## A table of crystals that contain indium with their band gaps

Below are the band gaps of 16 crystals that contain indium. We calculated them with r2SCAN0, using the unnamed plane-wave code. Before these calculations, each crystal structure had been relaxed with PBEsol. Mean atomic mass comes from the chemical formula alone. No calculation was needed for it.

```
crystal       structure  mean atomic mass (u)  band gap (eV)
GaInN2               Cm                    53           2.48
In2O3              R-3c                    56           3.80
ScAlGaInO6           R3                    35           5.96
Sc4Ga3InN8         P2/m                    38           2.86
YGa2In3N6          P3m1                    55           2.81
Al2GaInO6            R3                    33           6.05
GaInN2             R-3m                    53           2.79
ScGaIn2N4          R-3m                    50           3.42
Ga3In2As5           R3m                    81           1.45
Y2ScInN4           C2/m                    49           2.95
Sc4Al2GaInN8       P2/m                    33           3.02
In5As4P             I-4                    90           1.44
Sc2GaInO6            R3                    37           6.08
InBN2                Cm                    38           2.90
Ga3In2P5            R3m                    59           2.57
Sc4AlGa2InN8       P2/m                    36           3.06
```

The largest band gap belongs to Sc2GaInO6, with 6.08 eV. The smallest band gap belongs to In5As4P, with 1.44 eV. Crystals with a larger band gap tend to have a lower mean atomic mass. The rule is not strict. Compare In2O3 and Sc4Ga3InN8. In2O3 has the larger band gap, 3.80 eV against 2.86 eV. But its mean atomic mass, 56 u, is higher than the 38 u of Sc4Ga3InN8. For the 4 crystals that contain oxygen, the band gap averages 5.47 eV. For all the others it averages 2.65 eV.